For 6 crystals of three elements, the volume per atom and effective hole mass were calculated with r2SCAN in GPAW. The results follow.

```
crystal            volume per atom (Å³)  hole mass (mₑ)
Li2PdBr4 (P4/mmm)                  26.2             1.4
BaAg2S2 (I4/mmm)                   22.9             0.9
LiInSe2 (Pna2_1)                   26.4             0.7
GaAlN2 (Cm)                        11.1             0.6
SrPbO3 (I4/mcm)                    14.7             0.6
YAl5N6 (P4/mmm)                     9.7             0.3
```

Where the effective hole mass is larger, the volume per atom is mostly larger too. Li2PdBr4 and LiInSe2 depart from this. Li2PdBr4 has the larger effective hole mass (1.4 mₑ against 0.7 mₑ), yet its volume per atom is smaller (26.2 Å³ against 26.4 Å³). No crystal in the table exceeds the volume per atom of LiInSe2, which is 26.4 Å³. None falls below that of YAl5N6, which is 9.7 Å³.